**A table of density and volume per atom for crystals that contain nitrogen**

This table gives calculated values of density and volume per atom for 13 crystals that contain nitrogen. The calculations were done with PBE in VASP. Unlike the other columns, the mean atomic mass is simply worked out from the formula of each crystal.

```
crystal           density (g/cm³)  volume per atom (Å³)  mean atomic mass (u)
B6N (P6/mmm)                 2.60                  7.21                  11.3
Al3SiNO (R3m)                3.20                 12.04                  23.2
MgSi3N (Cmmm)                2.03                 20.02                  24.5
MgTi2N3 (P4/mmm)             4.72                  9.51                  27.0
YAl3N4 (P4/mmm)              4.47                 10.48                  28.2
Zn2Ga3Si3N8 (P1)             4.98                 11.17                  33.5
ZrNb2N4 (Pm)                 6.41                 12.32                  47.6
Zn2SnN2 (P-4m2)              5.90                 15.61                  55.5
CaZr3N2 (P-4m2)              6.31                 15.00                  57.0
MgSn2N2 (P3m1)               5.04                 19.10                  57.9
Ta2GaN3 (P6/mmm)            10.54                 12.44                  78.9
SrHgN (Pmmm)                 4.53                 36.94                 100.7
InPbN (P4/nmm)               8.49                 21.91                 112.0
```

In most cases, a crystal whose mean atomic mass is higher also has a higher density. Not every pair follows this. The density of SrHgN (4.53 g/cm³) is lower than that of ZrNb2N4 (6.41 g/cm³), even though SrHgN has a higher mean atomic mass, 100.7 u against 47.6 u. SrHgN is the less dense of the two even though its atoms are heavier. The reason is that they take up more room: a volume per atom of 36.94 Å³ against 12.32 Å³ for ZrNb2N4. Since density is mean atomic mass over volume per atom, the extra room outweighs the extra mass. Among the crystals in the table, 3 contain silicon. Their mean density is 3.40 g/cm³, whereas the mean for the others is 5.90 g/cm³.